# Transverse speed of sound and bulk modulus of crystals of space group P3m1

Using UPET 0.3.1 with PET-OMat-S, I obtained transverse speed of sound and bulk modulus for 13 crystals of space group P3m1. These are listed in the table.

| crystal | transverse speed of sound (km/s) | bulk modulus (GPa) |
|---|---|---|
| W3Mo5N8 | 4.208 | 361.0 |
| TiCo8W3 | 2.876 | 217.3 |
| AlCuIr | 2.376 | 168.8 |
| ZrCrMo4N6 | 4.612 | 287.7 |
| ZrHf2TiC2N2 | 3.669 | 222.5 |
| CdCuO2 | 1.587 | 100.3 |
| InAgSn | 1.357 | 44.4 |
| In2Pd2Bi | 1.409 | 76.5 |
| Si4SnC5 | 6.006 | 178.5 |
| Li18Si3Pb5 | 1.966 | 31.0 |
| ZrHf3Mn8 | 1.953 | 151.9 |
| Zn6TeSe4S | 2.309 | 54.1 |
| Cd6TeSe4S | 1.705 | 43.4 |

Of all the crystals, W3Mo5N8 has the highest bulk modulus, at 361.0 GPa, and Li18Si3Pb5 has the lowest, at 31.0 GPa. On the whole, a higher bulk modulus goes with a higher transverse speed of sound in this table. This does not hold for In2Pd2Bi and Li18Si3Pb5. Although In2Pd2Bi has the higher bulk modulus (76.5 GPa against 31.0 GPa), its transverse speed of sound of 1.409 km/s is lower than that of Li18Si3Pb5, 1.966 km/s.